# Films with (001) faces: ionisation energy, surface energy and minimum direct gap

The table below lists the ionisation energy, surface energy and minimum direct gap of 10 films with (001) faces. All values were calculated with PBEsol in VASP 6.6.1.

```json
[
  {"crystal": "MgF2(001)", "crystal structure": "rutile", "film": "13.7 Å", "ionisation energy (eV)": 7.807, "surface energy (J/m²)": 1.05, "minimum direct gap (eV)": 6.101},
  {"crystal": "RbCl(001)", "crystal structure": "rock salt", "film": "16.3 Å", "ionisation energy (eV)": 6.052, "surface energy (J/m²)": 0.12, "minimum direct gap (eV)": 4.795},
  {"crystal": "CsSrBr3(001)", "crystal structure": "Pnma", "film": "16.2 Å", "ionisation energy (eV)": 6.532, "surface energy (J/m²)": 0.22, "minimum direct gap (eV)": 4.170},
  {"crystal": "CdSe2O5(001)", "crystal structure": "C2/c", "film": "13.1 Å", "ionisation energy (eV)": 6.645, "surface energy (J/m²)": 0.21, "minimum direct gap (eV)": 3.257},
  {"crystal": "MgSiO3(001)", "crystal structure": "C2/m", "film": "5.5 Å", "ionisation energy (eV)": 6.455, "surface energy (J/m²)": 1.31, "minimum direct gap (eV)": 2.863},
  {"crystal": "LiNbO3(001)", "crystal structure": "C2/c", "film": "19.6 Å", "ionisation energy (eV)": 6.274, "surface energy (J/m²)": 2.29, "minimum direct gap (eV)": 2.774},
  {"crystal": "BaSe(001)", "crystal structure": "rock salt", "film": "16.4 Å", "ionisation energy (eV)": 4.263, "surface energy (J/m²)": 0.33, "minimum direct gap (eV)": 1.719},
  {"crystal": "InI(001)", "crystal structure": "Cmcm", "film": "9.4 Å", "ionisation energy (eV)": 5.143, "surface energy (J/m²)": 0.18, "minimum direct gap (eV)": 1.580},
  {"crystal": "ScAlN2(001)", "crystal structure": "I4_1/amd", "film": "8.3 Å", "ionisation energy (eV)": 3.840, "surface energy (J/m²)": 1.55, "minimum direct gap (eV)": 1.228},
  {"crystal": "PbTe(001)", "crystal structure": "rock salt", "film": "16.1 Å", "ionisation energy (eV)": 4.591, "surface energy (J/m²)": 0.24, "minimum direct gap (eV)": 0.770}
]
```

Crystals with a larger minimum direct gap tended to have a higher ionisation energy as well. RbCl(001) and CdSe2O5(001) went against this. With 4.795 eV, RbCl(001) had a larger minimum direct gap than CdSe2O5(001), which had 3.257 eV. Even so, the ionisation energy of RbCl(001), 6.052 eV, was lower than that of CdSe2O5(001), 6.645 eV. MgF2(001) came out with the largest minimum direct gap, 6.101 eV, and PbTe(001) with the smallest minimum direct gap, 0.770 eV.